## Computed minimum direct gaps in a set of crystals that contain beryllium

This table holds calculated minimum direct gaps for 12 crystals that contain beryllium. The method was HSE06@PBE, and the program GPAW 26.7.0. The crystal structures had been relaxed beforehand with a different method, r2SCAN. Mean atomic masses follow from the formulas alone and are not part of the computed results.

```
crystal               minimum direct gap (eV)  mean atomic mass (u)
Zn2BeHg3Te6 (Cm)                          0.9                 125.6
BeCd4Te3Se2 (Cm)                          1.3                  99.9
Zn2BeHg3S6 (Cm)                           1.5                  77.8
Zn2BeCdTe2Se2 (Cmm2)                      2.0                  83.2
Be4TeSe3 (P-43m)                          2.8                  50.1
Be4HgTe5 (I-4)                            3.0                  87.5
Be4SeS3 (P-43m)                           3.6                  26.4
BeSiN2 (I-42d)                            4.9                  16.3
BeSe (zinc blende)                        5.3                  44.0
ZnBe2Cl6 (C222)                           6.3                  32.9
BeS (zinc blende)                         6.9                  20.5
KBe2BO3F2 (R32)                           8.2                  17.1
```

- The data indicate that a smaller minimum direct gap is usually found alongside a higher mean atomic mass.
- Be4HgTe5 and Zn2BeHg3S6 do not follow the tendency. The mean atomic mass is 87.5 u for Be4HgTe5 and 77.8 u for Zn2BeHg3S6, so higher for Be4HgTe5, while the minimum direct gap of Be4HgTe5 (3.0 eV) is larger than that of Zn2BeHg3S6 (1.5 eV).
- The 5 crystals that contain tellurium have a mean minimum direct gap of 2.0 eV. The others have a mean of 5.2 eV.
- The minimum direct gap ranges from 0.9 eV for Zn2BeHg3Te6 to 8.2 eV for KBe2BO3F2.

Not all of these crystals are known to be obtainable. Such calculations cannot decide this, and some exist only in calculation.